We ran r2SCAN calculations in GPAW for 6 crystals of space group Amm2, and the table gives their band gap and effective hole mass. All structures used here come from a prior relaxation with PBE. Mean atomic masses are listed for reference. They follow from the formula alone.

| crystal | mean atomic mass (u) | band gap (eV) | hole mass (mₑ) |
|---|---|---|---|
| BaB2C6 | 25.67 | 0.41 | 0.3 |
| Zn3CdO4 | 46.57 | 0.70 | 0.4 |
| MgZn3O4 | 35.56 | 1.70 | 0.7 |
| CaZn3O4 | 37.53 | 1.63 | 0.8 |
| Ba3Ti2PbO9 | 57.26 | 1.57 | 1.5 |
| Sr2Bi2BrClO4 | 77.25 | 3.72 | 2.7 |

In most pairs, the crystal with the higher mean atomic mass also has the larger effective hole mass. An exception appears with Zn3CdO4 (mean atomic mass 46.57 u, effective hole mass 0.4 mₑ) and MgZn3O4 (mean atomic mass 35.56 u, effective hole mass 0.7 mₑ): the crystal with the higher mean atomic mass, Zn3CdO4, has the smaller effective hole mass. For the 3 crystals that contain zinc, the mean effective hole mass is 0.6 mₑ. For all other crystals it is 1.5 mₑ.